I used VASP with SCAN to calculate the densities of states near the Fermi level of the 11 crystals that contain titanium in this table. I did not relax the structures with the method used for these numbers. They were relaxed with PBEsol first. Mean atomic mass is taken from the formula and is not an output of the runs.

```json
[
  {"crystal": "TiRu6Mo (P-6m2)", "DOS within 0.2 eV of the Fermi level (states/eV per atom)": 1.207, "mean atomic mass (u)": 94},
  {"crystal": "Ti4Ag3Ir (P4/mmm)", "DOS within 0.2 eV of the Fermi level (states/eV per atom)": 1.106, "mean atomic mass (u)": 88},
  {"crystal": "TiVGe2 (Cmmm)", "DOS within 0.2 eV of the Fermi level (states/eV per atom)": 0.614, "mean atomic mass (u)": 61},
  {"crystal": "TiCo3Rh3Mo (P4mm)", "DOS within 0.2 eV of the Fermi level (states/eV per atom)": 0.612, "mean atomic mass (u)": 79},
  {"crystal": "TiBiO3 (R3m)", "DOS within 0.2 eV of the Fermi level (states/eV per atom)": 0.609, "mean atomic mass (u)": 61},
  {"crystal": "TiPt2 (Cmmm)", "DOS within 0.2 eV of the Fermi level (states/eV per atom)": 0.582, "mean atomic mass (u)": 146},
  {"crystal": "TiPdPt2Si3Ge (Pm)", "DOS within 0.2 eV of the Fermi level (states/eV per atom)": 0.452, "mean atomic mass (u)": 88},
  {"crystal": "TiNbCu3 (I4mm)", "DOS within 0.2 eV of the Fermi level (states/eV per atom)": 0.436, "mean atomic mass (u)": 66},
  {"crystal": "Ti2VC3 (I4/mmm)", "DOS within 0.2 eV of the Fermi level (states/eV per atom)": 0.323, "mean atomic mass (u)": 30},
  {"crystal": "Ti2GeO (Cmmm)", "DOS within 0.2 eV of the Fermi level (states/eV per atom)": 0.311, "mean atomic mass (u)": 46},
  {"crystal": "Ti2CN (Pmmn)", "DOS within 0.2 eV of the Fermi level (states/eV per atom)": 0.266, "mean atomic mass (u)": 30}
]
```

On the whole, the density of states near the Fermi level is higher where the mean atomic mass is higher. An exception is TiPdPt2Si3Ge: its mean atomic mass is higher than that of TiVGe2 (88 u against 61 u), yet its density of states near the Fermi level is lower (0.452 states/eV per atom against 0.614 states/eV per atom). TiRu6Mo has the highest density of states near the Fermi level in the table, 1.207 states/eV per atom, and Ti2CN has the lowest density of states near the Fermi level, 0.266 states/eV per atom.